Below are 11 crystals that contain gold with their product of resistivity and mean free path, elastic constant C12, minimum optical phonon frequency and elastic constant C11, each calculated with r2SCAN using the unnamed code.

```
crystal                resistivity × mean free path (×10⁻¹⁶ Ω m²)  C12 (GPa)  min. optical phonon at Γ (cm⁻¹)  C11 (GPa)
Ag2AuSn (P-6m2)                                              9.62      80.92                             39.9       91.6
In2CuAu (P-3m1)                                              8.58      80.01                             91.7       94.5
AgAuSn2 (P-3m1)                                             11.18      70.20                             62.7       95.7
InAg2Au (P-6m2)                                             11.47      77.05                             47.3      106.7
InAuPdSn (P3m1)                                              9.54      96.29                             78.0      112.7
CuAuSn2 (P-3m1)                                              9.95      79.29                             80.7      121.1
AlCuAu (half-Heusler)                                        7.28     114.12                            154.9      127.7
Al2CuAu (P3m1)                                              11.62      99.73                             70.5      145.8
Al2CoAu (Heusler)                                            8.24     166.33                            110.9      171.4
AlCuAu2 (I-4m2)                                             11.84     170.92                             79.2      174.4
AuRu (WC type)                                               5.52     217.01                             95.1      327.2
```

On the whole, a higher minimum optical phonon frequency goes with a smaller product of resistivity and mean free path, but not in every case. Compare AlCuAu2 and Ag2AuSn. The minimum optical phonon frequency is higher for AlCuAu2 (79.2 cm⁻¹ against 39.9 cm⁻¹), but the product of resistivity and mean free path of AlCuAu2 is larger (11.84 ×10⁻¹⁶ Ω m² against 9.62 ×10⁻¹⁶ Ω m²), contrary to the trend. Of all the crystals listed, AlCuAu2 has the largest product of resistivity and mean free path (11.84 ×10⁻¹⁶ Ω m²) and AuRu the smallest (5.52 ×10⁻¹⁶ Ω m²).